Listed are 6 films with (110) faces that contain carbon with their work function, surface energy, mean nearest-neighbour distance and density of states near the Fermi level, as calculated with PBEsol in the unnamed code.

```
crystal,crystal structure,film,work function (eV),surface energy (J/m²),mean nearest-neighbour distance (Å),DOS within 0.2 eV of the Fermi level (states/eV per atom)
ZrC(110),rock salt,8.3 Å,3.56,3.534,2.25,0.5
Hf3TiC4(110),P4/mmm,11.4 Å,4.24,1.875,2.21,0.2
Hf6C5(110),C2/m,9.3 Å,2.90,2.942,2.17,0.4
ZrHf4C5(110),C2/m,9.3 Å,3.68,3.836,2.17,0.2
Ti4CO(110),I4_1md,9.9 Å,3.33,2.933,2.06,1.1
Th3B2C3(110),P2/m,7.8 Å,2.81,1.252,2.02,0.3
```

Crystals with a larger mean nearest-neighbour distance mostly have a larger work function. One exception is ZrC(110) compared with Hf3TiC4(110): its mean nearest-neighbour distance is larger (2.25 Å against 2.21 Å), but its work function is smaller (3.56 eV against 4.24 eV). The mean nearest-neighbour distance is largest for ZrC(110), at 2.25 Å, and smallest for Th3B2C3(110), at 2.02 Å.